### Gap between filled and empty levels and maximum atomic spin moment of indium-doped crystals

GPAW calculations with PBE gave the gap between filled and empty levels and maximum atomic spin moment of the 10 indium-doped crystals set out in the table.

```
crystal,crystal structure,defect,gap between filled and empty levels (eV),max. spin moment of an atom (μB)
SnSe2O6,Pa-3,"In-doped, cell of 36 atoms",0.00,0.04
MgZnSn2O6,R3,"In-doped, cell of 40 atoms",0.00,0.05
TiGeSn2Se8,P-4,"In-doped, cell of 24 atoms",0.00,0.06
Si3GeSn2N8,C2,"In-doped, cell of 28 atoms",0.00,0.10
SiGeO4,I-4,"In-doped, cell of 30 atoms",0.03,0.11
LaTaSi2O8,I-4m2,"In-doped, cell of 36 atoms",0.00,0.12
GePbB2O6,R-3,"In-doped, cell of 40 atoms",0.34,0.30
Hf2TiVO8,Pm,"In-doped, cell of 24 atoms",0.14,0.70
CoCl2,I-42d,"In-doped, cell of 30 atoms",0.28,2.26
Cr2SiGeSe6,–,"In-doped, sheet, cell of 40 atoms",0.45,2.79
```

Taking only the 4 crystals that contain tin gives a mean gap between filled and empty levels of 0.00 eV. The rest of the table gives 0.21 eV. Taken across the table, the crystals with the larger maximum atomic spin moment mostly show the larger gap between filled and empty levels too. It does not hold for In-doped LaTaSi2O8 against In-doped SiGeO4: maximum atomic spin moment 0.12 μB against 0.11 μB, but gap between filled and empty levels 0.00 eV against 0.03 eV, so the gap between filled and empty levels of In-doped LaTaSi2O8 is smaller.